The following table gathers 7 crystals that contain tungsten, together with their band gaps as calculated at the PBEsol0 level in PySCF. All calculations start from structures that were relaxed with rev-vdW-DF2 in a previous step. Keep in mind that the mean atomic mass needs no calculation at all: the formula alone determines it.

| crystal | mean atomic mass (u) | band gap (eV) |
|---|---|---|
| WMoS4 (P-6m2) | 68.01 | 2.06 |
| WS2 (P6_3/mmc) | 82.65 | 2.23 |
| WMoSe4 (P-6m2) | 99.28 | 2.03 |
| WSe2 (P6_3/mmc) | 113.93 | 2.11 |
| WMoTe3S (P3m1) | 115.77 | 1.27 |
| WMoTe4 (P-6m2) | 131.70 | 1.77 |
| WTe2 (P6_3/mmc) | 146.35 | 1.91 |

The band gap is largest for WS2, at 2.23 eV, and smallest for WMoTe3S, at 1.27 eV. If you plot the mean atomic mass against the band gap, most points follow a falling trend, so a larger band gap usually means a lower mean atomic mass. Contrary to this tendency, WTe2 has a larger band gap than WMoTe3S (1.91 eV against 1.27 eV), while its mean atomic mass is higher (146.35 u against 115.77 u).